# Films with (11-20) faces that contain selenium: calculated band gap, work function, density of states near the Fermi level and surface energy

The table below lists the calculated band gap, work function, density of states near the Fermi level and surface energy of 7 films with (11-20) faces that contain selenium. All values were obtained with r2SCAN in VASP 6.6.1.

| crystal | crystal structure | film | band gap (eV) | work function (eV) | DOS within 0.2 eV of the Fermi level (states/eV per atom) | surface energy (J/m²) |
|---|---|---|---|---|---|---|
| HfSe(11-20) | WC type | 3.5 Å | 0.0 | 4.142 | 1.15 | 1.2 |
| NiTeSe(11-20) | P3m1 | 9.3 Å | 0.0 | 4.884 | 0.47 | 0.6 |
| In2TeSe(11-20) | R-3m | 6.4 Å | 0.0 | 4.609 | 0.39 | 0.3 |
| ZrHfSe4(11-20) | R-3m | 7.4 Å | 0.0 | 4.857 | 0.25 | 0.3 |
| InAgSe2(11-20) | R-3m | 5.9 Å | 0.0 | 4.678 | 0.26 | 0.6 |
| GaIn2Te2Se(11-20) | P3m1 | 4.2 Å | 0.0 | 4.618 | 0.24 | 0.2 |
| TiSe(11-20) | NiAs type | 6.7 Å | 0.0 | 4.022 | 0.66 | 0.9 |

There is a broad tendency for the density of states near the Fermi level to be higher in crystals whose surface energy is higher. An exception is InAgSe2(11-20): its surface energy is higher than that of In2TeSe(11-20) (0.6 J/m² against 0.3 J/m²), yet its density of states near the Fermi level is lower (0.26 states/eV per atom against 0.39 states/eV per atom).